The table lists the maximum atomic spin moment, degree of spin polarisation near the Fermi level and Fermi velocity of 16 crystals that contain aluminium, calculated with r2SCAN in VASP. Before these calculations, the structures were relaxed with PBEsol.

| crystal | max. spin moment of an atom (μB) | degree of spin polarisation (%) | mean Fermi velocity (×10⁵ m/s) |
|---|---|---|---|
| MnAlPt2 (Heusler) | 4.0 | 16.4 | 8.0 |
| CrAlFe2 (Heusler) | 1.5 | 99.7 | 1.5 |
| MnAl2Cu (P4/mmm) | 2.8 | 9.0 | 5.3 |
| AlFePtRh (Pmmm) | 3.3 | 72.8 | 3.3 |
| MnAlAu2 (Heusler) | 4.0 | 32.0 | 9.3 |
| Mn2AlCu (Pmmm) | 3.3 | 53.1 | 3.7 |
| AlCo3 (Fm-3m) | 2.0 | 59.2 | 3.5 |
| Al2CoAg (P4mm) | 1.1 | 13.2 | 5.3 |
| AlNi2Ru (Heusler) | 1.3 | 43.7 | 3.1 |
| AlCoNiPt (Pmmm) | 1.8 | 52.2 | 3.7 |
| Al2CoNi (R3m) | 1.6 | 42.2 | 3.1 |
| MnAlNi2 (Heusler) | 3.7 | 47.3 | 4.6 |
| Al2CoIr (P4/mmm) | 0.6 | 42.4 | 6.3 |
| Mn2AlAu (Pmmm) | 3.6 | 45.8 | 3.9 |
| AlCoRh (Pmmm) | 2.2 | 50.2 | 5.0 |
| MnAlCd2 (Heusler) | 3.9 | 3.2 | 7.3 |

Of all entries, MnAlAu2 gave the highest Fermi velocity (9.3 ×10⁵ m/s) and CrAlFe2 the lowest (1.5 ×10⁵ m/s). In general, the Fermi velocity was lower where the degree of spin polarisation near the Fermi level was higher. An exception appeared between AlCoRh and Al2CoNi. The degree of spin polarisation near the Fermi level was 50.2 % for AlCoRh and 42.2 % for Al2CoNi, but the Fermi velocity was 5.0 ×10⁵ m/s and 3.1 ×10⁵ m/s, so the Fermi velocity of AlCoRh was higher. The comparison of Mn2AlCu with AlNi2Ru also went against the tendency: with the higher degree of spin polarisation near the Fermi level of the two (53.1 % against 43.7 %), Mn2AlCu still had the higher Fermi velocity (3.7 ×10⁵ m/s against 3.1 ×10⁵ m/s). The 7 crystals that contain manganese had a mean Fermi velocity of 6.0 ×10⁵ m/s. The others had a mean of 3.9 ×10⁵ m/s.